### Effective electron mass and minimum direct gap of crystals of space group I-4m2 that contain nitrogen

The effective electron mass and minimum direct gap given here for 7 crystals of space group I-4m2 that contain nitrogen are results of r2SCAN calculations carried out with VASP.

| crystal | electron mass (mₑ) | minimum direct gap (eV) |
|---|---|---|
| Ga3B2N5 | 0.3 | 3.36 |
| Sc3Ge2N3O4 | 0.9 | 2.49 |
| Al2InN3 | 0.2 | 2.22 |
| AlB2PN2 | 0.4 | 1.60 |
| YAl2In2N5 | 0.2 | 1.39 |
| B7P2N5 | 0.9 | 1.37 |
| Lu2ScInN4 | 0.3 | 1.06 |

The largest minimum direct gap in the table is found for Ga3B2N5 (3.36 eV), the smallest for Lu2ScInN4 (1.06 eV). No clear relation between the effective electron mass and the minimum direct gap is seen in this table.